Calculated minimum direct gap, formation energy and density of crystals that contain sulfur

For 6 crystals that contain sulfur, this entry gives minimum direct gap, formation energy and density as obtained from rev-vdW-DF2 calculations in VASP 6.6.1. The column of mean atomic masses is taken from the formulas and not from the calculations.

```
crystal              minimum direct gap (eV)  formation energy (eV/atom)  density (g/cm³)  mean atomic mass (u)
Hf2Se3S (Cm)                             0.5                     -1.4426              7.2                   104
Sn5Se6S4 (P-3m1)                         0.6                     -0.3986              5.3                    80
Ge2BiSbS5 (P3m1)                         0.5                     -0.3810              5.1                    71
Sn2SbS2Br3 (Cmc2_1)                      0.9                     -0.7140              4.7                    83
SnBiPS6 (R3)                             0.7                     -0.2626              4.6                    61
SnPS3 (R-3)                              1.6                     -0.4270              3.4                    49
```

In most cases, a crystal whose minimum direct gap is larger has a lower density. Against the trend, Sn5Se6S4 combines a larger minimum direct gap than Ge2BiSbS5 (0.6 eV versus 0.5 eV) with a higher density (5.3 g/cm³ versus 5.1 g/cm³).